Maximum zone-centre phonon frequency without LO shift and heat capacity at 300 K across crystals of four elements

The following table gathers the maximum zone-centre phonon frequency without LO shift and heat capacity at 300 K of 7 crystals of four elements. All values come from calculations with PBEsol, carried out in VASP.

| crystal | structure | max. phonon at Γ, no LO shift (cm⁻¹) | isobaric heat capacity at 300 K (J/(K·mol of atoms)) |
|---|---|---|---|
| SrSnB2O6 | R-3 | 1221.4 | 16 |
| AlB2AsP2 | I-4m2 | 693.2 | 18 |
| AlGaIn2N4 | P-42m | 641.5 | 18 |
| NaLiNb2O6 | R3 | 893.4 | 20 |
| AlIn2Sb2As | I-4m2 | 315.7 | 24 |
| ZnCu2GeSe4 | I-42m | 260.9 | 24 |
| LiAgPtSn | F-43m | 329.3 | 24 |

In most cases, a crystal with a higher maximum zone-centre phonon frequency without LO shift has a lower heat capacity at 300 K, though this should be read as a tendency rather than a strict rule. Looking closely, NaLiNb2O6 and AlGaIn2N4 do not fit the pattern. The maximum zone-centre phonon frequency without LO shift is 893.4 cm⁻¹ for NaLiNb2O6 and 641.5 cm⁻¹ for AlGaIn2N4, while the heat capacity at 300 K is 20 J/(K·mol of atoms) for NaLiNb2O6 and 18 J/(K·mol of atoms) for AlGaIn2N4, so the heat capacity at 300 K of NaLiNb2O6 is higher. In the table, SrSnB2O6 has the highest maximum zone-centre phonon frequency without LO shift and ZnCu2GeSe4 the lowest, with values of 1221.4 cm⁻¹ and 260.9 cm⁻¹ respectively.